### Crystals that contain silicon and their minimum direct gaps

We calculated the minimum direct gaps of 14 crystals that contain silicon with PBEsol, using Quantum ESPRESSO. The results are given in the table. We took the structures from earlier relaxations with PBE. The mean atomic mass is not a calculated result. It follows from the formula.

| crystal | mean atomic mass (u) | minimum direct gap (eV) |
|---|---|---|
| ZrSiC2 (P6_3mc) | 35.8 | 0.6 |
| Si2PbN4 (Cc) | 45.6 | 1.0 |
| SiGeSn2O8 (Pm) | 38.8 | 1.1 |
| TiSiC2 (Pm) | 25.0 | 1.2 |
| SnSiO4 (Pmma) | 35.1 | 2.1 |
| LaNbSi2O8 (I-4m2) | 34.7 | 2.3 |
| Zr3Si3N8 (R3) | 33.6 | 2.4 |
| Si3SnO8 (C2/m) | 27.6 | 3.0 |
| HfSiGe2O8 (P3) | 40.0 | 3.6 |
| BeSiN2 (P3m1) | 16.3 | 3.7 |
| Zr2SiGeO8 (R3m) | 34.3 | 4.7 |
| BeSiN2 (Pna2_1) | 16.3 | 5.1 |
| SiO2 (I-4) | 20.0 | 5.7 |
| MgSiO3 (R-3) | 20.1 | 5.8 |

MgSiO3 has the largest minimum direct gap, at 5.8 eV, and ZrSiC2 the smallest, at 0.6 eV. The mean atomic mass tends to be lower in crystals whose minimum direct gap is larger. HfSiGe2O8 and TiSiC2 go against this tendency. The minimum direct gap of HfSiGe2O8 is larger (3.6 eV against 1.2 eV), yet its mean atomic mass is higher (40.0 u against 25.0 u).